The table lists lattice parameter b, minimum direct gap and volume per atom for 12 crystals of space group P2/m, calculated with rev-vdW-DF2 in CP2K 2026.2.

\begin{tabular}{lrrr}
\hline
crystal & b (Å) & minimum direct gap (eV) & volume per atom (Å³) \\
\hline
HfPdS4 & 3.60 & 0.52 & 20.2 \\
HfPtSe2S2 & 3.68 & 0.69 & 22.0 \\
ZrHf3S8 & 3.61 & 0.95 & 21.6 \\
Cd4SiGeO8 & 3.01 & 0.63 & 11.6 \\
Sc4Te3Se3 & 3.99 & 0.58 & 27.2 \\
ZrPtS4 & 3.62 & 0.83 & 20.3 \\
TiPtS4 & 3.49 & 0.47 & 18.9 \\
HfPtSe4 & 3.77 & 0.51 & 23.7 \\
ZrPtSe2S2 & 3.70 & 0.62 & 22.2 \\
TiPtSe2S2 & 3.56 & 0.38 & 20.8 \\
ZrHf3Se8 & 3.76 & 0.54 & 25.4 \\
PtSnSe2S2 & 3.78 & 0.55 & 22.6 \\
\hline
\end{tabular}

- As a tendency, volume per atom is larger in crystals whose lattice parameter b is larger.
- PtSnSe2S2 and ZrHf3Se8 depart from this. The lattice parameter b of PtSnSe2S2 is larger (3.78 Å against 3.76 Å), but its volume per atom is smaller (22.6 Å³ against 25.4 Å³).
- Sc4Te3Se3 has the largest lattice parameter b in the table (3.99 Å), Cd4SiGeO8 the smallest (3.01 Å).